For 15 crystals that contain cadmium I have put together the effective electron mass and band gap below. None of these numbers are measured. They come from r2SCAN calculations run in GPAW 26.7.0. The mean atomic mass is fixed by the formula, so it is not something the calculations produced.

| crystal | mean atomic mass (u) | electron mass (mₑ) | band gap (eV) |
|---|---|---|---|
| AlInCd2O5 (P6_3/mmc) | 49.62 | 0.177 | 0.7 |
| CdSnO3 (Cm) | 55.82 | 0.170 | 0.8 |
| MgCd2HgS4 (P3m1) | 72.24 | 0.152 | 1.2 |
| Zn3CdTe2Se2 (Cmm2) | 90.21 | 0.113 | 1.2 |
| ZnBe5Cd3Hg3S12 (P31m) | 59.76 | 0.213 | 1.2 |
| MgCd5Se3S3 (P3m1) | 76.62 | 0.150 | 1.4 |
| ScAlCdTe4 (I-4) | 99.25 | 0.449 | 1.5 |
| AlInCdTe2S2 (C2) | 81.93 | 0.211 | 1.6 |
| ZrCdN2 (P3m1) | 57.91 | 0.278 | 1.7 |
| Mg2ZnCd2Se2S3 (Cm) | 59.29 | 0.198 | 2.1 |
| Na2CdSiS4 (I-42m) | 39.34 | 0.280 | 2.3 |
| MgZn2CdSi2O8 (C2/m) | 32.26 | 0.334 | 3.0 |
| ZnCdSi2O6 (R3) | 33.00 | 0.343 | 3.7 |
| Hf2ZnCdO6 (R3) | 63.08 | 0.429 | 4.0 |
| CaCdC2O6 (P2_1/c) | 27.25 | 0.772 | 4.4 |

The effective electron mass and the band gap mostly move together in this table, with a larger effective electron mass usually meaning a larger band gap. The tendency does not hold for ScAlCdTe4 and Na2CdSiS4. Although ScAlCdTe4 has a larger effective electron mass (0.449 mₑ against 0.280 mₑ), its band gap (1.5 eV) is smaller than that of Na2CdSiS4 (2.3 eV). The 6 crystals that contain oxygen have a mean band gap of 2.8 eV, the others one of 1.6 eV. CaCdC2O6 has the largest band gap in the table, at 4.4 eV. The smallest band gap belongs to AlInCd2O5, at 0.7 eV.